Given: the degrees of spin polarisation near the Fermi level of 8 crystals that contain tellurium, as calculated with PBE in CP2K. The geometries come from an earlier relaxation with another method, PBE+D3(BJ). Unlike the other columns, the mean atomic mass comes from the formula, not from the calculations.

| crystal | degree of spin polarisation (%) | mean atomic mass (u) |
|---|---|---|
| VReTeSe3 (P3m1) | 13 | 100.28 |
| VBiTe4 (P-6m2) | 20 | 128.39 |
| ReSnTe2S2 (P-6m2) | 7 | 104.04 |
| HfVTe2Se2 (Pm) | 60 | 107.10 |
| VTeSe (R3m) | 44 | 85.84 |
| ZrReTe2S2 (P-6m2) | 12 | 99.46 |
| FeRuTeC (Pmn2_1) | 38 | 74.13 |
| TiPtTe4 (P2/m) | 26 | 125.56 |

Here the mean atomic mass does not follow the degree of spin polarisation near the Fermi level in any clear pattern. The mean degree of spin polarisation near the Fermi level is 11 % among the 3 crystals that contain rhenium and 38 % among the rest.